## A table of effective electron mass, bulk modulus, formation energy and transverse speed of sound for crystals that contain magnesium

Here, 18 crystals that contain magnesium are listed with their effective electron mass, bulk modulus, formation energy and transverse speed of sound. Each value was computed with r2SCAN in VASP.

```
crystal             electron mass (mₑ)  bulk modulus (GPa)  formation energy (eV/atom)  transverse speed of sound (km/s)
MgVSe2 (C2/m)                    0.986                  74                     -1.1988                             3.096
CaMgFeH6 (F-43m)                 0.977                  72                     -0.4364                             4.222
KMgBiH6 (P3m1)                   0.771                  10                      0.0923                             1.447
Mg4SiSnO8 (F-43m)                0.362                 169                     -2.7690                             4.560
CaMg2Sb2 (P-3m1)                 0.312                  44                     -0.8796                             2.754
Mg4TeSe3 (P-43m)                 0.257                  47                     -1.3491                             2.215
Mg3SeS2 (Imm2)                   0.253                  56                     -1.5881                             2.856
MgSb2O6 (P-42_1m)                0.251                 173                     -1.8845                             3.927
CaMg2N2 (P-3m1)                  0.247                 112                     -1.0259                             5.313
Mg8SiGe3 (Pm-3m)                 0.239                  57                     -0.3097                             4.184
Mg4Te3Se (P-43m)                 0.233                  41                     -1.1461                             2.004
Ca3MgSe4 (Pm-3m)                 0.212                  54                     -2.0577                             3.117
MgCd5SeS5 (P31m)                 0.174                  59                     -0.9249                             1.944
Mg2InAgSe4 (I-42m)               0.169                  51                     -0.9976                             1.862
MgGeN2 (P3m1)                    0.159                 149                     -0.5523                             4.285
Mg2SiSnAs4 (I-4)                 0.137                  60                     -0.4199                             2.663
Mg3Hg2Te5 (I-4m2)                0.134                  39                     -0.7037                             1.604
CsMgBi (P4/nmm)                  0.115                  17                     -0.6300                             1.439
```

The columns for transverse speed of sound and bulk modulus show a trend. The bulk modulus mostly increases as the transverse speed of sound increases. The trend does not hold for CaMg2Sb2 and MgCd5SeS5. CaMg2Sb2 has a transverse speed of sound of 2.754 km/s, while MgCd5SeS5 has 1.944 km/s. However, CaMg2Sb2 has a bulk modulus of 44 GPa, which is lower than the 59 GPa of MgCd5SeS5. I split the table into two groups. The 3 crystals that contain tellurium have a mean transverse speed of sound of 1.941 km/s. For the rest, the mean is 3.178 km/s.